### Formation energy, volume per atom and density for a set of crystals of two elements

In this exercise we examine 8 crystals of two elements. The table reports their formation energy, volume per atom and density, each calculated with PBEsol as implemented in VASP.

| crystal | structure | formation energy (eV/atom) | volume per atom (Å³) | density (g/cm³) |
|---|---|---|---|---|
| AgAu2 | Cmmm | 0.01 | 17.259 | 16.09 |
| Co5Pd | R32 | 0.06 | 11.146 | 9.96 |
| ZrTe2 | Fd-3m | −0.85 | 29.782 | 6.44 |
| Sb2S | Cmce | 0.00 | 24.647 | 6.19 |
| NaIn | Fd-3m | −0.15 | 24.406 | 4.69 |
| GeH4 | Cmcm | 0.27 | 7.908 | 3.22 |
| Al2Si | P6_222 | 0.11 | 15.580 | 2.92 |
| Si3P4 | P31c | −0.02 | 19.900 | 2.48 |

The density is highest for AgAu2, which reaches 16.09 g/cm³, and lowest for Si3P4, which has 2.48 g/cm³. No consistent connection between the formation energy and the density can be discerned in these data.